In this section I turn to 10 crystals of space group P3m1. Their formation energy, density and mean nearest-neighbour distance, as listed below, come from calculations with PBE+D3(BJ) that I carried out in GPAW 26.7.0. The mean atomic mass in the table is not a result of the calculations. It follows directly from the chemical formula.

```
crystal       formation energy (eV/atom)  density (g/cm³)  mean atomic mass (u)  mean nearest-neighbour distance (Å)
CuSbPI                             -0.06            6.113                    86                               2.6549
Bi3Sb3Te4Se2                       -0.17            7.481                   138                               2.9924
CdHg2Te3                           -0.19            7.131                   149                               2.8235
Zn2BrN                             -0.21            5.286                    56                               2.0886
ReSeS                              -0.26            9.279                    99                               2.4506
Al3Ga5Te8                          -0.31            5.018                    91                               2.5769
Li2Ga2TeSe3                        -0.57            4.674                    65                               2.5158
Ta2Te2SeS                          -0.64            9.011                   121                               2.6177
Ti2Mo2Se5S3                        -0.94            5.580                    65                               2.4732
TiNbW2S8                           -1.08            5.919                    64                               2.4230
```

There is a tendency, though not a strict one, for the mean nearest-neighbour distance to increase with the mean atomic mass. Consider ReSeS and CuSbPI. The mean atomic mass is 99 u for ReSeS and 86 u for CuSbPI, so ReSeS has the higher mean atomic mass. Its mean nearest-neighbour distance, however, is smaller: 2.4506 Å, as against 2.6549 Å. The largest mean nearest-neighbour distance in the table belongs to Bi3Sb3Te4Se2 and the smallest to Zn2BrN.

Some of these crystals exist only on paper, and calculations of this kind cannot settle whether all of them can be made.